The density of states near the Fermi level and mean nearest-neighbour distance of crystals of space group P-3m1

My calculations with AM05 in Quantum ESPRESSO gave the density of states near the Fermi level and mean nearest-neighbour distance of the 9 crystals of space group P-3m1 shown in the table.

| crystal | DOS within 0.2 eV of the Fermi level (states/eV per atom) | mean nearest-neighbour distance (Å) |
|---|---|---|
| Al3Pt2 | 0.2 | 2.514 |
| Al3Pd2 | 0.2 | 2.531 |
| LaAl2Ge2 | 0.4 | 2.660 |
| Al2CuAu | 0.4 | 2.509 |
| Al2CuAg | 0.4 | 2.506 |
| Al2CuPt | 0.4 | 2.527 |
| Al2CuPd | 0.4 | 2.503 |
| FeCoNi2 | 1.0 | 2.450 |
| FeNi2Pt | 1.1 | 2.482 |

The mean nearest-neighbour distance and the density of states near the Fermi level mostly move in opposite directions: when the mean nearest-neighbour distance is larger, the density of states near the Fermi level is usually lower. An example that breaks the pattern is LaAl2Ge2 compared with Al3Pt2. Its mean nearest-neighbour distance (2.660 Å) is larger than that of Al3Pt2 (2.514 Å), and still its density of states near the Fermi level (0.4 states/eV per atom) is higher than the 0.2 states/eV per atom of Al3Pt2. Of all the crystals in the table, LaAl2Ge2 has the largest mean nearest-neighbour distance (2.660 Å) and FeCoNi2 the smallest (2.450 Å).